Summary of computed band gap, ionisation energy and electron affinity for films with (010) faces

We calculated the band gap, ionisation energy and electron affinity of 9 films with (010) faces with PBEsol+D3 as implemented in GPAW 26.7.0, and the values are collected in the table. The geometries used here were taken from earlier relaxations with PBE.

```
crystal           crystal structure    film  band gap (eV)  ionisation energy (eV)  electron affinity (eV)
CaMgC4(010)                      Cm   5.5 Å            2.4                   5.917                     3.5
Zn3CdHg2Se6(010)                 Cm  19.0 Å            0.6                   5.494                     4.9
Sb4Te3Se3(010)                 C2/m   6.2 Å            0.2                   4.663                     4.5
GaIn4As5(010)                  Imm2  10.8 Å            0.6                   4.825                     4.2
GaIn2AsP2(010)                 Imm2   8.3 Å            0.9                   5.054                     4.1
SnSiO4(010)                    Cmmm   6.5 Å            1.5                   7.571                     6.0
Ga2Te3(010)                      Cc  19.3 Å            0.6                   4.931                     4.4
LiBC5(010)                     Amm2   7.6 Å            0.6                   5.109                     4.5
AlGa3As2P2(010)                  Cm   8.0 Å            1.2                   5.228                     4.0
```

With 7.571 eV, SnSiO4(010) showed the highest ionisation energy of all entries. At the other end, the ionisation energy of Sb4Te3Se3(010) was 4.663 eV. A tendency was seen for the ionisation energy to be higher in crystals with a larger band gap. An exception was GaIn2AsP2(010), whose band gap of 0.9 eV exceeded the 0.6 eV of Zn3CdHg2Se6(010), while its ionisation energy of 5.054 eV was lower than the 5.494 eV of Zn3CdHg2Se6(010).